## Band gaps of crystals that contain gallium: calculated values

Listed below are 11 crystals that contain gallium with their band gaps, calculated in FLEUR at the PBEsol level. All calculations start from structures relaxed earlier with r2SCAN. The mean atomic mass follows from the chemical formula and is not a result of the calculations.

\begin{tabular}{lrr}
\hline
crystal & band gap (eV) & mean atomic mass (u) \\
\hline
CaGa2 (cubic Laves) & 0.00 & 60 \\
GaCuRe2 (P4/mmm) & 0.00 & 126 \\
Sc2GaInN4 (Cmmm) & 0.50 & 41 \\
Ga2InN3 (P6\_3mc) & 0.56 & 49 \\
GaInAsP (Pmm2) & 0.21 & 73 \\
GaInBi2 (P3m1) & 0.00 & 151 \\
AlGa5As6 (P3m1) & 0.54 & 69 \\
Al3Ga5C6 (Pm) & 0.60 & 36 \\
GaAuRe2 (P4/mmm) & 0.00 & 160 \\
Zr3Ga (Cu3Au type) & 0.00 & 86 \\
ScAl2GaN4 (P4/mmm) & 0.72 & 28 \\
\hline
\end{tabular}

The 3 crystals that contain aluminium have a mean band gap of 0.62 eV, the others a mean of 0.16 eV. Crystals with a larger band gap tend to have a lower mean atomic mass. The tendency does not hold for GaInAsP compared with CaGa2. Although the band gap of GaInAsP is larger, at 0.21 eV against 0.00 eV, its mean atomic mass of 73 u is higher than the 60 u of CaGa2.